# Density of states near the Fermi level and lattice parameter a for a set of crystals of the NiAs type

Calculated density of states near the Fermi level and lattice parameter a are given for 9 crystals of the NiAs type, using r2SCAN as implemented in VASP 6.6.1.

| crystal | DOS within 0.2 eV of the Fermi level (states/eV per atom) | a (Å) |
|---|---|---|
| CoPt | 0.91 | 2.697 |
| KS | 1.17 | 3.782 |
| CoSb | 0.60 | 3.845 |
| SnTe | 0.15 | 4.399 |
| YSb | 0.14 | 4.361 |
| CoSn | 0.82 | 3.851 |
| MnBi | 0.35 | 4.296 |
| NbC | 0.44 | 3.131 |
| TiTe | 0.74 | 3.703 |

Across the set, density of states near the Fermi level spans 0.14 states/eV per atom (YSb) to 1.17 states/eV per atom (KS). Where the density of states near the Fermi level is higher, the lattice parameter a is usually smaller. This does not hold for CoSn and NbC: CoSn has the higher density of states near the Fermi level (0.82 states/eV per atom against 0.44 states/eV per atom), but its lattice parameter a is larger (3.851 Å against 3.131 Å).